For 10 films with (010) faces I calculated the density of states near the Fermi level, surface energy and work function with PBEsol, running the calculations in VASP. The results are in the table that follows.

```json
[
  {"crystal": "PdSi(010)", "crystal structure": "Pnma", "film": "10.4 Å", "DOS within 0.2 eV of the Fermi level (states/eV per atom)": 0.34, "surface energy (J/m²)": 1.60, "work function (eV)": 4.8},
  {"crystal": "Co2Ge(010)", "crystal structure": "Pnma", "film": "3.8 Å", "DOS within 0.2 eV of the Fermi level (states/eV per atom)": 0.95, "surface energy (J/m²)": 1.86, "work function (eV)": 4.6},
  {"crystal": "NbMo(010)", "crystal structure": "Cmmm", "film": "18.2 Å", "DOS within 0.2 eV of the Fermi level (states/eV per atom)": 0.75, "surface energy (J/m²)": 2.71, "work function (eV)": 4.6},
  {"crystal": "W3Si4Ge2(010)", "crystal structure": "Fmm2", "film": "13.8 Å", "DOS within 0.2 eV of the Fermi level (states/eV per atom)": 0.53, "surface energy (J/m²)": 2.19, "work function (eV)": 4.4},
  {"crystal": "Al3CoNi2(010)", "crystal structure": "P2_1/m", "film": "6.0 Å", "DOS within 0.2 eV of the Fermi level (states/eV per atom)": 0.58, "surface energy (J/m²)": 1.95, "work function (eV)": 4.9},
  {"crystal": "TiO(010)", "crystal structure": "C2/m", "film": "4.1 Å", "DOS within 0.2 eV of the Fermi level (states/eV per atom)": 0.51, "surface energy (J/m²)": 1.25, "work function (eV)": 2.8},
  {"crystal": "CaZrCo4Si4(010)", "crystal structure": "C2/m", "film": "7.6 Å", "DOS within 0.2 eV of the Fermi level (states/eV per atom)": 0.69, "surface energy (J/m²)": 2.36, "work function (eV)": 4.3},
  {"crystal": "ZnAl4Ag2Pd(010)", "crystal structure": "Amm2", "film": "5.9 Å", "DOS within 0.2 eV of the Fermi level (states/eV per atom)": 0.29, "surface energy (J/m²)": 0.96, "work function (eV)": 4.4},
  {"crystal": "ScNbSiGe(010)", "crystal structure": "Pmc2_1", "film": "5.2 Å", "DOS within 0.2 eV of the Fermi level (states/eV per atom)": 0.93, "surface energy (J/m²)": 2.28, "work function (eV)": 4.3},
  {"crystal": "ZrWSi2(010)", "crystal structure": "Pmc2_1", "film": "14.9 Å", "DOS within 0.2 eV of the Fermi level (states/eV per atom)": 0.68, "surface energy (J/m²)": 2.18, "work function (eV)": 3.5}
]
```

The highest surface energy in the table belongs to NbMo(010), at 2.71 J/m², and the lowest to ZnAl4Ag2Pd(010), at 0.96 J/m². As a tendency, the density of states near the Fermi level and the surface energy rise together in this table. The tendency does not hold for Co2Ge(010) and W3Si4Ge2(010). The density of states near the Fermi level of Co2Ge(010) is 0.95 states/eV per atom and that of W3Si4Ge2(010) is 0.53 states/eV per atom, but the surface energy of Co2Ge(010), 1.86 J/m², is lower than the 2.19 J/m² of W3Si4Ge2(010).